### Mean nearest-neighbour distance and density for a set of crystals that contain hafnium

Given below are mean nearest-neighbour distance and density of 9 crystals that contain hafnium, as calculated with PBE using GPAW 26.7.0. No calculation was needed for the mean atomic mass, which follows directly from the formula.

| crystal | mean atomic mass (u) | mean nearest-neighbour distance (Å) | density (g/cm³) |
|---|---|---|---|
| HfV2H4 (I4_1/a) | 40.63 | 1.8339 | 8.2 |
| HfC2 (P6/mmm) | 67.50 | 2.0659 | 11.5 |
| Ba2HfMnO6 (P4/mmm) | 60.41 | 2.1638 | 7.3 |
| HfTiS4 (I-4m2) | 59.10 | 2.4481 | 4.4 |
| HfTi2VSi4Ge4 (C222) | 60.67 | 2.5806 | 6.6 |
| HfGe3Sn4 (P3m1) | 108.90 | 2.6905 | 5.8 |
| Hf2Al (I4/mcm) | 127.99 | 2.8175 | 10.4 |
| HfOs (CsCl type) | 184.36 | 2.8220 | 17.7 |
| HfAu2 (I4/mmm) | 190.81 | 2.9268 | 16.8 |

A higher density mostly goes with a higher mean atomic mass here. Against this trend, the mean atomic mass of HfV2H4 (40.63 u) is lower than that of HfGe3Sn4 (108.90 u), even though the density of HfV2H4 (8.2 g/cm³) is higher than that of HfGe3Sn4 (5.8 g/cm³).

HfGe3Sn4 is less dense than HfV2H4, although its atoms are heavier. This is explained by the room they take up: the volume per atom is 31.342 Å³ for HfGe3Sn4 against 8.256 Å³ for HfV2H4. Density is mean atomic mass divided by volume per atom. At 17.7 g/cm³, the density of HfOs is the highest in the table. The lowest is that of HfTiS4, at 4.4 g/cm³.